# Crystals that contain sodium: effective electron mass, effective hole mass and mean nearest-neighbour distance

Here we give calculated effective electron mass, effective hole mass and mean nearest-neighbour distance for 8 crystals that contain sodium. All values come from r2SCAN runs in GPAW.

| crystal | electron mass (mₑ) | hole mass (mₑ) | mean nearest-neighbour distance (Å) |
|---|---|---|---|
| Na3Sb (Fm-3m) | 0.1 | 0.3 | 3.23 |
| NaPbI3 (cubic perovskite) | 0.2 | 0.1 | 3.42 |
| NaTlO2 (R-3m) | 0.3 | 1.1 | 2.34 |
| NaN3 (R-3m) | 1.5 | 2.2 | 1.50 |
| NaGaSe2 (R-3m) | 0.3 | 0.5 | 2.71 |
| NaTlS2 (R-3m) | 0.4 | 0.8 | 2.77 |
| NaHfCuN2 (P-4m2) | 0.3 | 1.5 | 2.20 |
| Na2TeBr6 (Fm-3m) | 0.4 | 1.4 | 2.93 |

Of all entries, NaPbI3 has the largest mean nearest-neighbour distance, at 3.42 Å, and NaN3 the smallest, at 1.50 Å. As the mean nearest-neighbour distance rises, the effective hole mass mostly drops, though not in every case. Na2TeBr6 runs against this trend: its mean nearest-neighbour distance is larger than that of NaGaSe2 (2.93 Å against 2.71 Å), yet its effective hole mass, at 1.4 mₑ, is larger than the 0.5 mₑ of NaGaSe2.